The table below lists the substitution energy, distance to the site's neighbours and change in volume per atom of 11 point defects in crystals that contain aluminium, calculated with MACE-MPA-0 in MACE 0.3.16.

```
crystal   crystal structure                                                               defect  substitution energy (eV)  mean distance to neighbours (Å)  change in volume (%)
Al2SbAs               P-4m2                                            S-doped, cell of 32 atoms                      −0.3                             2.52                  −0.9
Al4AsP3               P-4m2  Se-doped, +1.5% biaxial strain in the (001) plane, cell of 32 atoms                      −0.1                             2.56                   0.3
TiAl4Cu              I4/mmm                                           Zn-doped, cell of 24 atoms                       0.1                             2.70                   0.8
MnAl2Si            P6_3/mmc                                           Fe-doped, cell of 32 atoms                       0.4                             2.57                  −0.3
Al2CdS4              spinel                                           Se-doped, cell of 28 atoms                       0.4                             2.54                   1.0
AlB2N3                I-4m2                                           Si-doped, cell of 30 atoms                       0.6                             1.75                  −0.8
AlGaSbAs               Pmm2                                           Pb-doped, cell of 32 atoms                       1.0                             2.83                   2.1
Al3Ir            Cu3Au type                                           Mn-doped, cell of 32 atoms                       1.4                             2.73                   0.2
Al4As3P                Amm2                                           Hg-doped, cell of 64 atoms                       1.7                             2.63                   1.0
AlAgSe2               I-42d                                           Hg-doped, cell of 32 atoms                       1.9                             2.68                   2.4
AlRuO4               P2_1/c                                            S-doped, cell of 36 atoms                       3.1                             2.25                   2.3
```

As a rule, the substitution energy tends to be higher where the change in volume per atom is larger. Compare Se-doped Al2CdS4 and Mn-doped Al3Ir: Se-doped Al2CdS4 has a larger change in volume per atom, 1.0 % against 0.2 %, and still its substitution energy of 0.4 eV is lower than the 1.4 eV of Mn-doped Al3Ir. The highest substitution energy belongs to S-doped AlRuO4, at 3.1 eV. The lowest belongs to S-doped Al2SbAs, at −0.3 eV.